**Minimum direct gap, density and volume per atom for a set of crystals that contain lead**

The table below lists the minimum direct gap, density and volume per atom of 13 crystals that contain lead, calculated with r2SCAN+rVV10 in the unnamed code. Unlike the other columns, the mean atomic mass was not calculated but taken from the formula.

| crystal | structure | minimum direct gap (eV) | mean atomic mass (u) | density (g/cm³) | volume per atom (Å³) |
|---|---|---|---|---|---|
| SiSnPb2O8 | Cmm2 | 0.185 | 57.4 | 8.173 | 11.669 |
| Ti3SnPb2O9 | P-3m1 | 1.609 | 54.7 | 7.553 | 12.028 |
| ZnPb2F6 | I4/mmm | 4.657 | 66.0 | 8.129 | 13.477 |
| ZrHfPb2O6 | P4/mmm | 2.850 | 78.0 | 9.166 | 14.133 |
| SiGe2Pb3C6 | P31m | 0.641 | 72.3 | 8.231 | 14.576 |
| Zr2Pb3O7 | I4/mmm | 2.422 | 76.3 | 8.448 | 15.005 |
| SnPbF4 | P4/nmm | 3.793 | 67.0 | 7.120 | 15.623 |
| ZnPb2Cl6 | I4/mmm | 3.530 | 76.9 | 5.436 | 23.502 |
| ZnPbSe2 | P-6m2 | 0.555 | 107.6 | 5.822 | 30.699 |
| PbBr2 | P3m1 | 2.883 | 122.3 | 5.784 | 35.122 |
| Cs2Pb2I3Cl3 | P-4m2 | 1.941 | 116.7 | 4.501 | 43.067 |
| Cs2GePbI6 | Fm-3m | 1.014 | 130.7 | 4.855 | 44.704 |
| YPbAsI2 | P-6m2 | 1.115 | 125.0 | 4.609 | 45.020 |

ZrHfPb2O6 has the highest density in the table, 9.166 g/cm³, and Cs2Pb2I3Cl3 the lowest, 4.501 g/cm³. Looking down the columns, the crystals with the larger volume per atom usually have the lower density. Zr2Pb3O7 and Ti3SnPb2O9 go against this. The volume per atom of Zr2Pb3O7 is larger (15.005 Å³ against 12.028 Å³), but its density is higher than that of Ti3SnPb2O9 (8.448 g/cm³ against 7.553 g/cm³). With an average atomic mass of 76.3 u against 54.7 u for Ti3SnPb2O9, the atoms of Zr2Pb3O7 are heavier, and that is why Zr2Pb3O7 is the denser crystal even though each atom has more room. On average, the density is 4.655 g/cm³ for the 3 crystals that contain iodine and 7.386 g/cm³ for the remaining ones.